Calculated effective electron mass and energy above the bulk: sheets that contain magnesium

The effective electron mass and energy above the bulk in the following table are calculated values. They were obtained with rev-vdW-DF2 in VASP for 7 sheets that contain magnesium.

```
crystal	form	electron mass (mₑ)	energy above the bulk (J/m²)
MgSi2GeO6	single layer	1.121	0.3
MgH2O2	2 layers	0.802	0.5
MgSnP2S6	2 layers	0.676	0.3
MgSnO2	3 layers	0.531	0.4
MgZnI4	single layer	0.393	0.2
MgCl2	2 layers	0.378	0.2
MgPbO2	4 layers	0.377	0.2
```

The largest effective electron mass in the table belongs to MgSi2GeO6 and the smallest effective electron mass to MgPbO2. On the whole, the energy above the bulk rises with the effective electron mass: where the effective electron mass is larger, the energy above the bulk is mostly higher too. One exception is MgSi2GeO6, whose effective electron mass of 1.121 mₑ is larger than the 0.531 mₑ of MgSnO2, whilst its energy above the bulk, 0.3 J/m², is lower than 0.4 J/m².